Table of mean nearest-neighbour distance and transverse speed of sound for crystals of space group Cm

Here we list 20 crystals of space group Cm together with their mean nearest-neighbour distance and transverse speed of sound. The values are results of MACE-MPA-0+D3(BJ) calculations that we run in MACE.

```
crystal          mean nearest-neighbour distance (Å)  transverse speed of sound (km/s)
Mg2SiGeO6                                     1.8179                              3.71
YAl2InO6                                      1.8556                              3.58
AlGa3O6                                       1.8637                              3.82
TaNbAl2O8                                     1.8772                              3.75
HfGe5N4O6                                     1.9331                              3.32
Sc2GaInO6                                     1.9530                              3.05
AlGa3In2N6                                    1.9595                              3.67
MgZn3Cd2O6                                    2.0187                              2.25
Ba2SrTi3O9                                    2.0598                              3.47
In3AsPN                                       2.3163                              2.14
Al8AsP7                                       2.3593                              4.08
Ga6SbAs2P3                                    2.3956                              2.83
Na4TiZn2SnSe6S2                               2.5041                              1.61
AlGaIn2Se6                                    2.5287                              1.87
Ag2HgSiTe3Se                                  2.5296                              1.24
CdHgS2                                        2.5496                              1.43
InCdAgSe3                                     2.6055                              1.32
AlGaIn8Sb10                                   2.7541                              1.83
Bi5SbTe4S5                                    2.8470                              1.48
InSb3Te4Se2                                   2.8847                              1.46
```

As a rule, where the transverse speed of sound is higher, the mean nearest-neighbour distance is smaller. The tendency does not hold for Al8AsP7 and HfGe5N4O6. With 4.08 km/s against 3.32 km/s, Al8AsP7 has the higher transverse speed of sound, yet its mean nearest-neighbour distance (2.3593 Å) is larger than that of HfGe5N4O6 (1.9331 Å). We see the same break for Bi5SbTe4S5 compared with Ag2HgSiTe3Se. The transverse speed of sound of Bi5SbTe4S5 is higher, at 1.48 km/s against 1.24 km/s for Ag2HgSiTe3Se, while its mean nearest-neighbour distance is larger, at 2.8470 Å against 2.5296 Å. The table places InSb3Te4Se2 at one end of the mean nearest-neighbour distance range, with 2.8847 Å, and Mg2SiGeO6 at the other, with 1.8179 Å.